# Mean nearest-neighbour distance, density of states near the Fermi level and formation energy of crystals that contain palladium

We calculated mean nearest-neighbour distance, density of states near the Fermi level and formation energy for 10 crystals that contain palladium with r2SCAN, using the unnamed plane-wave code, and put the results in the table below. The mean atomic mass follows directly from the chemical formula, so no calculation was needed for it.

\begin{tabular}{lrrrrr}
\hline
crystal & structure & mean nearest-neighbour distance (Å) & mean atomic mass (u) & DOS within 0.2 eV of the Fermi level (states/eV per atom) & formation energy (eV/atom) \\
\hline
CuPdSn8 & C222 & 2.7781 & 112 & 0.36 & -0.0107 \\
AuPdSn8 & C222 & 2.8136 & 125 & 0.37 & -0.0639 \\
Sr2InPd2 & C2/c & 2.9389 & 101 & 0.37 & -0.7159 \\
ScInPdPt & F-43m & 2.8298 & 115 & 0.45 & -0.9897 \\
PdSn & NiAs type & 2.7394 & 113 & 0.45 & -0.4910 \\
Zr3Al3PdRh2 & P-62m & 2.6634 & 74 & 0.47 & -0.9003 \\
NaPd4Sb2 & R-3m & 2.7132 & 99 & 0.48 & -0.4229 \\
Ni2Pd2SiGe & P-6m2 & 2.4481 & 72 & 0.55 & -0.2562 \\
InPd6Sn & Fm-3m & 2.8282 & 109 & 0.59 & -0.4963 \\
CoPdSi & P-62m & 2.3265 & 64 & 0.88 & -0.3755 \\
\hline
\end{tabular}

There's a general trend here: the higher the mean atomic mass, the larger the mean nearest-neighbour distance, more or less. AuPdSn8 and Sr2InPd2 don't follow the trend. The mean atomic mass of AuPdSn8 is 125 u, that of Sr2InPd2 101 u, yet AuPdSn8 has the smaller mean nearest-neighbour distance: 2.8136 Å against 2.9389 Å.